Data set of distance to the site's neighbours, change in volume per atom and substitution energy for mercury-doped crystals that contain oxygen

For 14 mercury-doped crystals that contain oxygen, the table reports the distance to the site's neighbours, change in volume per atom and substitution energy. These are calculated values: Quantum ESPRESSO 7.5 was used with PBEsol throughout.

```
crystal    crystal structure                      defect  mean distance to neighbours (Å)  change in volume (%)  substitution energy (eV)
Na3AgO                 Pm-3m  Hg-doped, cell of 35 atoms                             3.34                  0.44                      -0.6
NaLaO2                  R-3m  Hg-doped, cell of 28 atoms                             2.76                  1.30                       2.9
Li2TaNbO6                 R3  Hg-doped, cell of 40 atoms                             2.44                  3.55                       5.7
LiNbO3                   R3c  Hg-doped, cell of 40 atoms                             2.44                  3.35                       5.6
NaAgH2O2            P2_12_12  Hg-doped, cell of 36 atoms                             2.42                 -0.04                       0.5
CdO                rock salt  Hg-doped, cell of 32 atoms                             2.40                  0.59                       1.8
ScGa2InO6                 R3  Hg-doped, cell of 40 atoms                             2.30                  0.77                       4.7
GaInCu2O4              P-3m1  Hg-doped, cell of 32 atoms                             2.28                  1.13                       4.2
Al3GaO6                   R3  Hg-doped, cell of 40 atoms                             2.23                  2.68                       6.5
SrLaAlO4                I4mm  Hg-doped, cell of 35 atoms                             2.18                  4.75                      10.1
LaAlO3                I4/mcm  Hg-doped, cell of 40 atoms                             2.16                  5.24                      10.7
AlGaCu2O4              P-3m1  Hg-doped, cell of 32 atoms                             2.15                  2.51                       1.8
InGaZnO4                 R3m  Hg-doped, cell of 28 atoms                             2.14                  3.44                       5.6
ScZnAlO4                 R3m  Hg-doped, cell of 28 atoms                             2.14                  4.39                       8.5
```

There is a tendency, with some exceptions, for the substitution energy to be higher in crystals where the change in volume per atom is larger. Hg-doped AlGaCu2O4 and Hg-doped ScGa2InO6 go against this tendency. The change in volume per atom of Hg-doped AlGaCu2O4 (2.51 %) is larger than that of Hg-doped ScGa2InO6 (0.77 %), yet its substitution energy (1.8 eV) is lower than the substitution energy of Hg-doped ScGa2InO6 (4.7 eV). Hg-doped LaAlO3 has the highest substitution energy in this set, 10.7 eV, while Hg-doped Na3AgO has the lowest, -0.6 eV. Averaged over the 3 crystals that contain sodium, the substitution energy is 0.9 eV. For the remaining crystals the mean is 5.9 eV. Defect energies are given for neutral defects, with atoms exchanged with the pure elements.